**Table of minimum direct gaps for crystals that contain oxygen**

Calculations with PBEsol in Quantum ESPRESSO 7.5 gave the minimum direct gaps of 15 crystals that contain oxygen, which are listed in the table. No calculation was needed for the mean atomic mass, which followed from the formula. Calculations of this kind do not show whether a crystal can be made, and some of the crystals here exist only on paper.

\begin{tabular}{lrrr}
\hline
crystal & structure & mean atomic mass (u) & minimum direct gap (eV) \\
\hline
LiTi2BiO6 & R3 & 40.8 & 2.8 \\
YGaO3 & R3c & 41.3 & 4.0 \\
SrTi2PbO6 & I4mm & 48.7 & 2.1 \\
Zn4SiGeO8 & I-4 & 35.0 & 2.4 \\
La2ScInO6 & Fm-3m & 53.4 & 2.9 \\
Zn2SiO4 & spinel & 31.8 & 2.5 \\
Ca2GeO4 & I4/mmm & 31.0 & 3.8 \\
NbInO4 & I-4m2 & 45.3 & 2.4 \\
SrSn2PbO6 & Fm-3m & 62.8 & 1.4 \\
Ba3HfSn2O9 & P-3m1 & 64.8 & 2.8 \\
Na2TaNO6 & R32 & 33.7 & 1.7 \\
NbCuO3 & Cc & 40.9 & 1.2 \\
Al2Ga2SiO8 & C2/m & 26.9 & 3.4 \\
Ca2SnO4 & Pbam & 37.6 & 2.9 \\
ZrSiO4 & Pmmm & 30.6 & 1.5 \\
\hline
\end{tabular}

The table showed no evident trend linking the minimum direct gap to the mean atomic mass. Of all entries, YGaO3 had the largest minimum direct gap, at 4.0 eV, and NbCuO3 the smallest, at 1.2 eV.